### A table of distance to the site's neighbours and change in volume per atom for aluminium-doped crystals that contain tin

The table below lists the distance to the site's neighbours and change in volume per atom of 10 aluminium-doped crystals that contain tin, all calculated with PBE in GPAW.

```json
[
  {"crystal": "CdSnF6", "crystal structure": "R-3", "defect": "Al-doped, cell of 32 atoms", "mean distance to neighbours (Å)": 1.84, "change in volume (%)": -3.2},
  {"crystal": "Cu3Sn", "crystal structure": "P6_3/mmc", "defect": "Al-doped, cell of 24 atoms", "mean distance to neighbours (Å)": 2.67, "change in volume (%)": -2.1},
  {"crystal": "Si3Ge2Sn", "crystal structure": "P3m1", "defect": "Al-doped, cell of 24 atoms", "mean distance to neighbours (Å)": 2.52, "change in volume (%)": 0.6},
  {"crystal": "SiSnC2", "crystal structure": "R3m", "defect": "Al-doped, cell of 28 atoms", "mean distance to neighbours (Å)": 2.09, "change in volume (%)": 0.8},
  {"crystal": "Si5Ge6Sn", "crystal structure": "Pm", "defect": "Al-doped, cell of 24 atoms", "mean distance to neighbours (Å)": 2.48, "change in volume (%)": 0.8},
  {"crystal": "Si5GeSn2", "crystal structure": "Pm", "defect": "Al-doped, cell of 32 atoms", "mean distance to neighbours (Å)": 2.52, "change in volume (%)": 0.3},
  {"crystal": "SiGe4Sn", "crystal structure": "P3m1", "defect": "Al-doped, cell of 24 atoms", "mean distance to neighbours (Å)": 2.51, "change in volume (%)": 0.4},
  {"crystal": "Si2Ge2SnC", "crystal structure": "P3m1", "defect": "Al-doped, cell of 36 atoms", "mean distance to neighbours (Å)": 1.96, "change in volume (%)": -2.0},
  {"crystal": "Si3Ge5Sn2", "crystal structure": "R3m", "defect": "Al-doped, cell of 30 atoms", "mean distance to neighbours (Å)": 2.47, "change in volume (%)": -1.8},
  {"crystal": "Sn2TeS3", "crystal structure": "Ima2", "defect": "Al-doped, cell of 24 atoms", "mean distance to neighbours (Å)": 2.59, "change in volume (%)": -4.3}
]
```

No clear connection between the distance to the site's neighbours and the change in volume per atom can be read from these values.